### Point defects in crystals that contain indium: density of states near the Fermi level, change in volume per atom and distance to the site's neighbours

The table below lists the density of states near the Fermi level, change in volume per atom and distance to the site's neighbours of 11 point defects in crystals that contain indium. All values were calculated with LDA in CP2K 2026.2.

```
crystal      crystal structure                                           defect  DOS within 0.4 eV of the Fermi level (states/eV per atom)  change in volume (%)  mean distance to neighbours (Å)
In4Sb2AsP                   Cm  12.5% Si, +3% biaxial strain in the (001) plane                                                      0.126                  −1.6                            2.586
Al2InPN2                  P3m1                                          12.5% C                                                      0.086                  −0.2                            2.050
GaIn2Te3                 P-3m1                       Sn-doped, cell of 24 atoms                                                      0.433                   2.0                            3.050
Mg4InSb                   R-3m                       Ge-doped, cell of 24 atoms                                                      0.193                  −2.7                            2.836
InBi               zinc blende                       Hg-doped, cell of 32 atoms                                                      0.204                  −0.3                            2.834
In2PTe                    R-3m                       Cl-doped, cell of 28 atoms                                                      0.258                   2.1                            2.987
InAs                 rock salt                       Ge-doped, cell of 32 atoms                                                      0.527                   0.1                            2.851
ScAlInAs3                 P3m1                                          16.7% C                                                      0.353                  −8.4                            2.377
VInP2I2                  P-6m2                       Se-doped, cell of 24 atoms                                                      0.523                  −0.7                            2.662
AlInSbAs                   R3m                                           25% Si                                                      0.454                  −0.9                            2.713
Ga2In3Sb4As                R3m                                         11.1% Pb                                                      0.130                   0.9                            2.841
```

Of all the crystals listed, Sn-doped GaIn2Te3 has the largest distance to the site's neighbours, at 3.050 Å. The smallest value belongs to Al2InPN2 with 12.5% C, at 2.050 Å. Crystals with a larger distance to the site's neighbours mostly have a larger change in volume per atom as well, though this is a tendency and not a strict rule. Ge-doped Mg4InSb and Al2InPN2 with 12.5% C go against this trend. Ge-doped Mg4InSb has the larger distance to the site's neighbours of the two (2.836 Å against 2.050 Å), yet its change in volume per atom (−2.7 %) is smaller than that of Al2InPN2 with 12.5% C (−0.2 %). Of the crystals in the table, 3 contain aluminium. Their mean distance to the site's neighbours is 2.380 Å, while the others average 2.831 Å.